A computational survey of Young's modulus and Poisson's ratio in crystals that contain platinum

For 17 crystals that contain platinum, the Young's modulus and Poisson's ratio given below were computed with MACE at the MACE-MPA-0 level.

```json
[
  {"crystal": "Ti2PdPt", "structure": "Pmm2", "Young's modulus (GPa)": 110.7, "Poisson's ratio": 0.390},
  {"crystal": "AuPt", "structure": "P4/mmm", "Young's modulus (GPa)": 109.1, "Poisson's ratio": 0.396},
  {"crystal": "Ti3PtSi4", "structure": "Amm2", "Young's modulus (GPa)": 130.1, "Poisson's ratio": 0.325},
  {"crystal": "HfCo2Pt2", "structure": "I4/mmm", "Young's modulus (GPa)": 99.1, "Poisson's ratio": 0.417},
  {"crystal": "ZrPtGe2", "structure": "Pmma", "Young's modulus (GPa)": 126.7, "Poisson's ratio": 0.329},
  {"crystal": "Fe3Ni4Pd4Pt", "structure": "Pmm2", "Young's modulus (GPa)": 218.2, "Poisson's ratio": 0.306},
  {"crystal": "NaPt2S3", "structure": "R-3m", "Young's modulus (GPa)": 34.5, "Poisson's ratio": 0.358},
  {"crystal": "Ni2PdPtSi3Ge", "structure": "Pm", "Young's modulus (GPa)": 176.1, "Poisson's ratio": 0.313},
  {"crystal": "Au2PtSnO4", "structure": "P-3m1", "Young's modulus (GPa)": 46.5, "Poisson's ratio": 0.426},
  {"crystal": "PdPtS2", "structure": "I4_122", "Young's modulus (GPa)": 71.0, "Poisson's ratio": 0.390},
  {"crystal": "MnFeNi3Pt3", "structure": "P-4m2", "Young's modulus (GPa)": 240.3, "Poisson's ratio": 0.310},
  {"crystal": "Ni2PdPt", "structure": "P4/mmm", "Young's modulus (GPa)": 212.6, "Poisson's ratio": 0.323},
  {"crystal": "Pt3IrSi2Ge2", "structure": "Pm", "Young's modulus (GPa)": 171.8, "Poisson's ratio": 0.343},
  {"crystal": "MnCo2Ni4PtB8", "structure": "Cm", "Young's modulus (GPa)": 234.4, "Poisson's ratio": 0.339},
  {"crystal": "Al3NiCuPt", "structure": "P3m1", "Young's modulus (GPa)": 95.7, "Poisson's ratio": 0.400},
  {"crystal": "CoNiPtSi6", "structure": "I4mm", "Young's modulus (GPa)": 102.7, "Poisson's ratio": 0.393},
  {"crystal": "FeNi4Pd2Pt", "structure": "P4mm", "Young's modulus (GPa)": 214.4, "Poisson's ratio": 0.320}
]
```

The Young's modulus ranges from 34.5 GPa for NaPt2S3 to 240.3 GPa for MnFeNi3Pt3. The data indicate an inverse tendency: where the Young's modulus is higher, the Poisson's ratio is mostly lower. A counterexample is given by AuPt and NaPt2S3. With a Young's modulus of 109.1 GPa, AuPt exceeds NaPt2S3 (34.5 GPa) in this respect, but its Poisson's ratio, 0.396, is higher than the 0.358 found for NaPt2S3. Separating the 3 crystals that contain iron from the rest gives mean Young's modulus values of 224.3 GPa and 122.9 GPa, respectively.